Crystals of space group P4/mmm that contain chlorine, calculated density and mean nearest-neighbour distance

The table below lists the density and mean nearest-neighbour distance of 15 crystals of space group P4/mmm that contain chlorine, calculated at the PET-MAD-S 1.6+D3(BJ) level with UPET. Mean atomic mass is included for reference. It is set by the formula and is not a calculated quantity.

| crystal | density (g/cm³) | mean nearest-neighbour distance (Å) | mean atomic mass (u) |
|---|---|---|---|
| Na2CaH2Cl2 | 1.642 | 2.51 | 22.71 |
| NaLiCl2 | 2.192 | 2.67 | 25.21 |
| Na2CdCl2F2 | 2.724 | 2.47 | 38.18 |
| Rb2CaH2Cl2 | 2.316 | 2.68 | 40.56 |
| K2CdCl2F2 | 2.826 | 2.52 | 42.79 |
| K2PdCl4 | 2.761 | 2.57 | 46.63 |
| CaAg2H2Cl2 | 3.719 | 2.32 | 46.96 |
| NaAgCl2 | 3.933 | 2.77 | 50.44 |
| Cs2CaH2Cl2 | 2.765 | 2.75 | 54.12 |
| Rb2CdCl2F2 | 3.479 | 2.56 | 56.03 |
| Cs2CdCl2F2 | 4.202 | 2.63 | 69.59 |
| Cs2AgSbCl6 | 3.871 | 2.86 | 70.81 |
| Cs2CdPbCl6 | 4.099 | 2.87 | 79.81 |
| Cs2SnPbCl6 | 3.821 | 3.01 | 80.44 |
| CsPbBrCl2 | 4.328 | 3.08 | 98.18 |

Crystals whose mean nearest-neighbour distance is larger mostly show a higher mean atomic mass as well. This does not hold for every pair. NaLiCl2 has the larger mean nearest-neighbour distance (2.67 Å against 2.32 Å for CaAg2H2Cl2), yet its mean atomic mass is lower: 25.21 u against 46.96 u.